# Elastic constant C12 and mean nearest-neighbour distance of crystals of space group P3m1

For 8 crystals of space group P3m1, elastic constant C12 and mean nearest-neighbour distance were calculated with PBEsol, using the unnamed plane-wave code. The results are collected below. The mean atomic masses were not computed but derived from the formulas.

<table>
<tr><th>crystal</th><th>C12 (GPa)</th><th>mean nearest-neighbour distance (Å)</th><th>mean atomic mass (u)</th></tr>
<tr><td>MgHfN2</td><td>124</td><td>2.073</td><td>57.70</td></tr>
<tr><td>TiV2MoN4</td><td>199</td><td>2.074</td><td>37.72</td></tr>
<tr><td>Ta3VCN3</td><td>206</td><td>2.168</td><td>80.98</td></tr>
<tr><td>CoNi2Mo2Si4</td><td>168</td><td>2.327</td><td>53.40</td></tr>
<tr><td>AlIn3P3N</td><td>58</td><td>2.341</td><td>59.80</td></tr>
<tr><td>MgZnSeS</td><td>49</td><td>2.383</td><td>50.18</td></tr>
<tr><td>Mg2Cd4SeS5</td><td>46</td><td>2.497</td><td>61.46</td></tr>
<tr><td>GaIn3As4</td><td>42</td><td>2.566</td><td>89.23</td></tr>
</table>

Most crystals with a larger mean nearest-neighbour distance have a lower elastic constant C12, with some exceptions. Compare Ta3VCN3 and MgHfN2. With 2.168 Å, the mean nearest-neighbour distance of Ta3VCN3 is larger than the 2.073 Å of MgHfN2, yet its elastic constant C12, 206 GPa, is higher than 124 GPa. The mean elastic constant C12 is 147 GPa among the 4 crystals that contain nitrogen and 76 GPa among the others. With mean nearest-neighbour distances of 2.073 Å and 2.074 Å, MgHfN2 and TiV2MoN4 are close in mean nearest-neighbour distance. Their elastic constants C12, 124 GPa and 199 GPa, differ clearly.